### Crystals of two elements: band gap, effective hole mass and effective electron mass

For this part of the report we calculated the band gap, effective hole mass and effective electron mass of 13 crystals of two elements using mBJ in VASP 6.6.1, and the results are collected in the table. Before these calculations, the crystal structures had been relaxed with PBE. The mean atomic mass column is simply worked out from each formula.

```
crystal,mean atomic mass (u),band gap (eV),hole mass (mₑ),electron mass (mₑ)
VF2 (rutile),29.65,3.712,4.410,1.81
YF3 (Fm-3m),36.48,6.797,3.323,1.23
ZrO2 (fluorite),41.07,4.431,0.754,1.06
Y2O3 (P-3m1),45.16,5.494,1.196,0.92
HfO2 (rutile),70.16,5.596,2.342,0.88
BiF3 (Fm-3m),66.49,5.135,2.721,0.69
SbF3 (Fm-3m),44.69,4.486,1.022,0.66
Lu2O3 (P-3m1),79.59,6.286,1.024,0.51
Si3C (P3),24.07,1.007,0.466,0.47
BN (wurtzite),12.41,6.720,0.712,0.44
SnO2 (rutile),50.24,2.478,1.744,0.27
GaN (zinc blende),41.87,2.702,0.479,0.22
GeTe (R3m),100.11,0.692,0.178,0.17
```

Most of the time, the crystals whose effective electron mass is larger are also the ones whose effective hole mass is larger. ZrO2 and SnO2 depart from this pattern. The effective electron mass is larger for ZrO2 (1.06 mₑ) than for SnO2 (0.27 mₑ), yet the effective hole mass of ZrO2, at 0.754 mₑ, is smaller than the 1.744 mₑ found for SnO2. Y2O3 and BiF3 also break the pattern: Y2O3 has the larger effective electron mass (0.92 mₑ against 0.69 mₑ), yet its effective hole mass of 1.196 mₑ is smaller than the 2.721 mₑ of BiF3. We split the table into the 4 crystals that contain fluorine and the others. The mean effective hole mass is 2.869 mₑ for the first group and 0.988 mₑ for the second.